# Table of band gaps for crystals of space group P-43m

Calculated here with r2SCAN+D3(BJ) in GPAW 26.7.0: band gaps of 9 crystals of space group P-43m, one row per crystal. Before these calculations, all crystal structures had been relaxed with PBE. Unlike the other columns, the mean atomic mass was not obtained from the calculations. It follows from the formula.

\begin{tabular}{lrr}
\hline
crystal & mean atomic mass (u) & band gap (eV) \\
\hline
In4Sb3P & 107 & 0.000 \\
In4Sb3As & 112 & 0.000 \\
CuAg3Cl4 & 66 & 0.707 \\
ZnCd3Se4 & 90 & 1.067 \\
Zn3CdSe4 & 78 & 1.437 \\
K4SeS4 & 40 & 1.490 \\
Mg3CdSe4 & 63 & 2.511 \\
Mg4TeSe3 & 58 & 2.674 \\
Ga3AlN4 & 37 & 2.733 \\
\hline
\end{tabular}

Averaged over the 5 crystals that contain selenium, the band gap is 1.836 eV. The remaining crystals average 0.860 eV. Crystals with a higher mean atomic mass tend to have a smaller band gap, though not in every case. Not every pair follows the tendency. The mean atomic mass of ZnCd3Se4 is higher than that of CuAg3Cl4 (90 u versus 66 u), while its band gap of 1.067 eV is larger than the 0.707 eV of CuAg3Cl4.